The table lists 16 crystals of space group P3m1. For each one it gives the Debye temperature and elastic constant C33. All values were calculated with Stillinger-Weber in LAMMPS 22 Jul 2025.

```
crystal	elastic Debye temperature (K)	C33 (GPa)
Zn4TeS3	334.56	131.6
Zn4TeSeS2	326.50	131.6
Zn2Cd4SeS5	322.61	129.0
Zn4SeS3	310.46	133.9
Zn7HgTe2S6	309.24	128.9
Zn5CdTe3S3	286.71	111.7
Cd2HgSeS2	257.37	109.9
Cd3TeSeS	240.63	96.8
Cd4TeSe3	231.84	93.3
Cd4Te2SeS	225.04	90.3
Zn2Cd2Te3Se	213.34	92.0
HgCdSe2	205.48	91.1
Cd5HgTe6	179.22	72.4
Hg4TeSeS2	165.41	88.1
Hg2TeS	154.08	82.8
Hg4Te3Se	143.85	69.0
```

The Debye temperature is highest for Zn4TeS3 (334.56 K) and lowest for Hg4Te3Se (143.85 K). Compare the elastic constant C33 and Debye temperature columns. Mostly, where the elastic constant C33 is higher, the Debye temperature is higher too. Not all crystals follow it. Zn4SeS3 has a higher elastic constant C33 than Zn4TeS3, 133.9 GPa versus 131.6 GPa. Its Debye temperature, however, is lower: 310.46 K versus 334.56 K.